### A table of transverse speed of sound and volume per atom for crystals of four elements

Here we have 6 crystals of four elements. For each one the table gives the transverse speed of sound and volume per atom. These are calculated values, from PBEsol+D3(BJ) runs in VASP 6.6.1.

```
crystal     structure  transverse speed of sound (km/s)  volume per atom (Å³)
MgCdHgTe3        P3m1                             1.438                  32.8
LaAl2SbO6      P4/mmm                             4.548                  10.3
InCuSeS          Pmm2                             2.051                  21.7
MgCdHgSe3        P3m1                             1.525                  26.9
MgGeAsP    I2_12_12_1                             2.672                  22.7
Cd4TeSe2S       P-42m                             1.589                  27.8
```

A rough rule holds in this set. A higher transverse speed of sound tends to come with a smaller volume per atom. Treat it as a tendency only. The trend does not hold for every pair. Compare MgGeAsP with InCuSeS. The transverse speed of sound of MgGeAsP is 2.672 km/s, that of InCuSeS is 2.051 km/s. But the volume per atom of MgGeAsP is larger, at 22.7 Å³ against 21.7 Å³. The mean transverse speed of sound is 1.517 km/s for the 3 crystals that contain cadmium. It is 3.090 km/s for the others in the table. For LaAl2SbO6 the transverse speed of sound is 4.548 km/s. No crystal in the table goes above that. For MgCdHgTe3 it is 1.438 km/s, and none goes below.